Crystals of space group P6_3/mmc that contain arsenic: net spin moments per atom

For 7 crystals of space group P6_3/mmc that contain arsenic, we calculated the net spin moments per atom with PBEsol, using VASP 6.6.1, and collect the results here. Unlike the other columns, the mean atomic mass follows directly from the formula.

```
crystal     mean atomic mass (u)  net moment per atom (μB)
GdAs                         116                       3.5
EuAgAs                       112                       2.3
EuIn2As2                     106                       1.4
Ba2Mn2As2O                    79                       1.4
CePdAs                       107                       0.3
CeNiAs                        91                       0.3
TiAs                          61                       0.1
```

In this set, the net spin moment per atom is largest for GdAs (3.5 μB) and smallest for TiAs (0.1 μB). Crystals with a higher mean atomic mass tend to have a larger net spin moment per atom as well. CePdAs runs against this trend: its mean atomic mass is higher than that of Ba2Mn2As2O (107 u against 79 u), yet its net spin moment per atom, at 0.3 μB, is smaller than the 1.4 μB of Ba2Mn2As2O.